## Calculated maximum atomic spin moment and maximum gap near the Fermi level of nitrogen-doped crystals

Below are the maximum atomic spin moment and maximum gap near the Fermi level of 15 nitrogen-doped crystals. All values come from calculations with r2SCAN in the unnamed plane-wave code. These calculations use structures that had already been relaxed with PBEsol.

```
crystal     crystal structure                                                               defect  max. spin moment of an atom (μB)  max. gap near the Fermi level (eV)
GaCuO2               P6_3/mmc                                            N-doped, cell of 32 atoms                             0.167                                1.13
ScInCu2O4                C2/m  N-doped, −0.75% biaxial strain in the (001) plane, cell of 32 atoms                             0.178                                1.51
Mg4ZnO5                  Immm                                            N-doped, cell of 50 atoms                             0.463                                3.17
GaCuW2O8                   P2                                            N-doped, cell of 24 atoms                             0.466                                0.81
CdSO4                  Pmn2_1                                            N-doped, cell of 24 atoms                             0.498                                1.96
Y2TaNbO8                   P1                                            N-doped, cell of 24 atoms                             0.555                                1.86
HfGeO4                 I4_1/a                                            N-doped, cell of 24 atoms                             0.578                                2.72
ZrHf2TiO8                C222                                            N-doped, cell of 48 atoms                             0.591                                1.36
ZrTi3O8                    P2                                            N-doped, cell of 24 atoms                             0.612                                1.41
In2O3                    Ia-3                                            N-doped, cell of 40 atoms                             0.616                                1.10
TiSiGeSnO8               Imm2                                            N-doped, cell of 36 atoms                             0.640                                1.84
Ba2ZrSnO6              P4/mmm                                            N-doped, cell of 40 atoms                             0.644                                2.28
La5YO9                     Cm                                            N-doped, cell of 30 atoms                             0.680                                2.47
TaSbO5                     Pm                                            N-doped, cell of 28 atoms                             0.726                                2.05
LaSc2RuO6                  R3                                            N-doped, cell of 40 atoms                             0.904                                0.69
```

Sorting the crystals by maximum atomic spin moment leaves the maximum gap near the Fermi level without any clear order, so the two appear unrelated in this set. Compare N-doped Mg4ZnO5 and N-doped GaCuW2O8. With a maximum atomic spin moment of 0.463 μB and 0.466 μB, they are almost alike in this respect, yet the maximum gap near the Fermi level is 3.17 eV for N-doped Mg4ZnO5 and 0.81 eV for N-doped GaCuW2O8. No crystal in the table has a maximum atomic spin moment above that of N-doped LaSc2RuO6, which is 0.904 μB, and none has one below that of N-doped GaCuO2, which is 0.167 μB.